Calculated values of elastic constant C33, formation energy and maximum zone-centre phonon frequency without LO shift for crystals that contain gold

The following table holds the elastic constant C33, formation energy and maximum zone-centre phonon frequency without LO shift of 13 crystals that contain gold. Each value was obtained from a SevenNet-l3i5 calculation in SevenNet 0.13.0.

\begin{tabular}{lrrr}
\hline
crystal & C33 (GPa) & formation energy (eV/atom) & max. phonon at Γ, no LO shift (cm⁻¹) \\
\hline
LaAuPb (P6\_3mc) & 63 & -0.7170 & 109.75 \\
In2AuSn (P3m1) & 57 & -0.0474 & 115.58 \\
AuHg2PtGe2 (R-3m) & 46 & -0.0790 & 136.38 \\
InAg3Au (R3m) & 107 & 0.0194 & 143.98 \\
AgAu2Sb (P-6m2) & 131 & 0.0863 & 148.49 \\
CaZrAu2Sn2 (R3m) & 73 & -0.6536 & 174.63 \\
InNiAg2Au (R3m) & 190 & 0.0761 & 212.23 \\
ScZn2AuPd4 (R-3m) & 184 & -0.6058 & 213.85 \\
Mn3Zn2Au (P-3m1) & 200 & 0.0220 & 238.57 \\
Cs2AuF4 (I4/mmm) & 50 & -2.0115 & 322.16 \\
Al2Cd4AuIr (R3m) & 49 & -0.1272 & 325.61 \\
NaAu2N (P4/mmm) & 59 & 0.3068 & 587.85 \\
AlAuO2 (R-3m) & 294 & -1.6213 & 594.43 \\
\hline
\end{tabular}

Within this set, knowing the maximum zone-centre phonon frequency without LO shift of a crystal says little about its elastic constant C33. NaAu2N and AlAuO2 have nearly the same maximum zone-centre phonon frequency without LO shift, 587.85 cm⁻¹ and 594.43 cm⁻¹. Their elastic constants C33 differ clearly, at 59 GPa and 294 GPa.